# Silicon-doped crystals that contain nitrogen compared by change in volume per atom and distance to the site's neighbours

Below are the change in volume per atom and distance to the site's neighbours of 9 silicon-doped crystals that contain nitrogen. Each value was computed with MACE-MPA-0+D3(BJ) in MACE.

| crystal | crystal structure | defect | change in volume (%) | mean distance to neighbours (Å) |
|---|---|---|---|---|
| ScAlN2 | R-3m | Si-doped, cell of 32 atoms | -0.8 | 2.00 |
| Al2Ga2P3N | C2 | Si-doped, cell of 32 atoms | 4.3 | 2.35 |
| Al2GaN3 | Cm | Si-doped, cell of 36 atoms | -1.0 | 1.78 |
| AlGaPN | P3m1 | Si-doped, cell of 36 atoms | -0.2 | 2.33 |
| Al2GaInN4 | P3m1 | Si-doped, cell of 32 atoms | -1.2 | 1.80 |
| AlIn3N4 | Pm | Si-doped, cell of 32 atoms | -1.2 | 1.81 |
| Ca2NCl | R-3m | Si-doped, cell of 28 atoms | 5.9 | 2.72 |
| Al2GaIn3N6 | P3m1 | Si-doped, cell of 36 atoms | 4.3 | 2.38 |
| Ge3N4 | I-43d | Si-doped, cell of 28 atoms | 6.0 | 2.15 |

There is a general tendency for the change in volume per atom to be larger where the distance to the site's neighbours is larger. Si-doped Al2GaIn3N6 and Si-doped Ge3N4 run against this tendency. Although the distance to the site's neighbours of Si-doped Al2GaIn3N6 is larger, 2.38 Å as against 2.15 Å, its change in volume per atom (4.3 %) is smaller than that of Si-doped Ge3N4 (6.0 %). Similar distances to the site's neighbours do not imply similar changes in volume per atom. Si-doped Al2Ga2P3N has a distance to the site's neighbours of 2.35 Å and Si-doped AlGaPN one of 2.33 Å, yet their changes in volume per atom are 4.3 % and -0.2 %.